For 8 crystals of two elements, the density of states near the Fermi level and minimum optical phonon frequency were computed with rev-vdW-DF2 in CP2K 2026.2. The table shows them. For completeness: the mean atomic mass is derived from the formula alone.

| crystal | structure | DOS within 0.2 eV of the Fermi level (states/eV per atom) | mean atomic mass (u) | min. optical phonon at Γ (cm⁻¹) |
|---|---|---|---|---|
| Sc3Zn | Cu3Au type | 1.408 | 50 | 121 |
| ZnPt3 | Cu3Au type | 0.880 | 163 | 108 |
| VS2 | CdI2 type | 0.731 | 38 | 243 |
| CaPt2 | cubic Laves | 0.707 | 143 | 71 |
| NbSe2 | R-3m | 0.627 | 84 | 143 |
| PbC3 | P-4m2 | 0.373 | 61 | -32 |
| RuBi2 | Pnnm | 0.293 | 173 | 60 |
| GePb | wurtzite | 0.178 | 140 | 18 |

The minimum optical phonon frequency ranges from -32 cm⁻¹ for PbC3 to 243 cm⁻¹ for VS2. There is a tendency for the density of states near the Fermi level to be higher in crystals whose minimum optical phonon frequency is higher. An exception is VS2: its minimum optical phonon frequency is higher than that of Sc3Zn (243 cm⁻¹ against 121 cm⁻¹), yet its density of states near the Fermi level is lower (0.731 states/eV per atom against 1.408 states/eV per atom).

Read any negative phonon frequency in the table as imaginary. An imaginary frequency means the structure is not stable in this form.